# Crystals of two elements and their density, minimum direct gap and volume per atom

Listed here are 10 crystals of two elements together with their density, minimum direct gap and volume per atom. The calculations used r2SCAN as implemented in the unnamed plane-wave code. Only the mean atomic mass is not calculated. It is fixed by the formula.

| crystal | density (g/cm³) | mean atomic mass (u) | minimum direct gap (eV) | volume per atom (Å³) |
|---|---|---|---|---|
| SiO2 (rutile) | 4.269 | 20.0 | 6.51 | 7.791 |
| GaN (rock salt) | 7.416 | 41.9 | 3.38 | 9.374 |
| Mg2C3 (C2/m) | 2.592 | 16.9 | 2.65 | 10.843 |
| GeO2 (P4_12_12) | 3.935 | 34.9 | 4.20 | 14.718 |
| SiGe (P6_3mc) | 3.927 | 50.4 | 0.99 | 21.292 |
| AlP (P4_2/mnm) | 2.238 | 29.0 | 2.21 | 21.497 |
| LaN (P6_3/mmc) | 5.900 | 76.5 | 0.63 | 21.518 |
| HfSe2 (P4_2/nmc) | 7.835 | 112.1 | 0.59 | 23.769 |
| SiSn (P6_3mc) | 4.480 | 73.4 | 0.60 | 27.206 |
| PbTe (rock salt) | 7.968 | 167.4 | 1.09 | 34.884 |

On the whole, mean atomic mass follows volume per atom: where the volume per atom is larger, the mean atomic mass tends to be higher. AlP and GaN go against this: AlP has the larger volume per atom of the two (21.497 Å³ against 9.374 Å³), yet its mean atomic mass is lower, 29.0 u against 41.9 u. The volume per atom is largest for PbTe and smallest for SiO2, at 34.884 Å³ and 7.791 Å³ respectively.